For 9 films with (10-10) faces that contain nitrogen, density of states near the Fermi level and work function were calculated with PBEsol, using VASP 6.6.1. The results are collected below.

| crystal | crystal structure | film | DOS within 0.2 eV of the Fermi level (states/eV per atom) | work function (eV) |
|---|---|---|---|---|
| ZrTaN2(10-10) | P-3m1 | 5.2 Å | 0.697 | 3.974 |
| Nb6C5N(10-10) | P-31m | 13.8 Å | 0.545 | 4.163 |
| Ta5NbN6(10-10) | P-62m | 9.0 Å | 0.458 | 4.698 |
| Ta2NbCN2(10-10) | – | 9 Å, C at the surface | 0.426 | 4.692 |
| Ta3Nb2N5(10-10) | – | 8 Å, Nb at the surface | 0.416 | 4.081 |
| HfNb2CN2(10-10) | P-3m1 | 8.2 Å | 0.399 | 4.144 |
| Ta2NbN3(10-10) | – | 14 Å, N at the surface | 0.397 | 4.689 |
| HfTa2N3(10-10) | – | 8 Å, Hf at the surface | 0.348 | 3.867 |
| WN(10-10) | NiAs type | 9.8 Å | 0.288 | 4.941 |

The density of states near the Fermi level ranges from 0.288 states/eV per atom for WN(10-10) to 0.697 states/eV per atom for ZrTaN2(10-10). No consistent trend connects the densities of states near the Fermi level to the work functions in this set.